The distance to the site's neighbours and change in volume per atom of 8 sulfur-doped crystals were calculated with rev-vdW-DF2 in Quantum ESPRESSO, and the results are collected in the following table.

<table>
<tr><th>crystal</th><th>crystal structure</th><th>defect</th><th>mean distance to neighbours (Å)</th><th>change in volume (%)</th></tr>
<tr><td>AlBN2</td><td>Cm</td><td>S-doped, cell of 32 atoms</td><td>1.874</td><td>4.698</td></tr>
<tr><td>BSbN2</td><td>P3m1</td><td>S-doped, cell of 32 atoms</td><td>1.991</td><td>0.057</td></tr>
<tr><td>NbWMo2Se8</td><td>P-6m2</td><td>S-doped, cell of 36 atoms</td><td>2.426</td><td>−0.508</td></tr>
<tr><td>TiPtTe2Se2</td><td>Pm</td><td>S-doped, cell of 24 atoms</td><td>2.429</td><td>−0.611</td></tr>
<tr><td>WTe2</td><td>P6_3/mmc</td><td>S-doped, cell of 24 atoms</td><td>2.429</td><td>−1.651</td></tr>
<tr><td>W2Mo2Te3Se5</td><td>P3m1</td><td>S-doped, cell of 36 atoms</td><td>2.437</td><td>−0.572</td></tr>
<tr><td>BiI</td><td>C2/m</td><td>S-doped, cell of 24 atoms</td><td>2.627</td><td>−2.713</td></tr>
<tr><td>Bi2Sb2Te5Se</td><td>Cm</td><td>S-doped, cell of 30 atoms</td><td>2.777</td><td>−1.205</td></tr>
</table>

The distance to the site's neighbours ranges from 1.874 Å for S-doped AlBN2 up to 2.777 Å for S-doped Bi2Sb2Te5Se. The change in volume per atom and the distance to the site's neighbours tend to move in opposite directions: where the change in volume per atom is larger, the distance to the site's neighbours is usually smaller. S-doped W2Mo2Te3Se5 and S-doped WTe2 go against this tendency. S-doped W2Mo2Te3Se5 has the larger change in volume per atom (−0.572 % against −1.651 %), yet its distance to the site's neighbours is larger: 2.437 Å against 2.429 Å. For the 4 crystals that contain tellurium, the distance to the site's neighbours averages 2.518 Å, whereas the remaining crystals have a mean of 2.229 Å.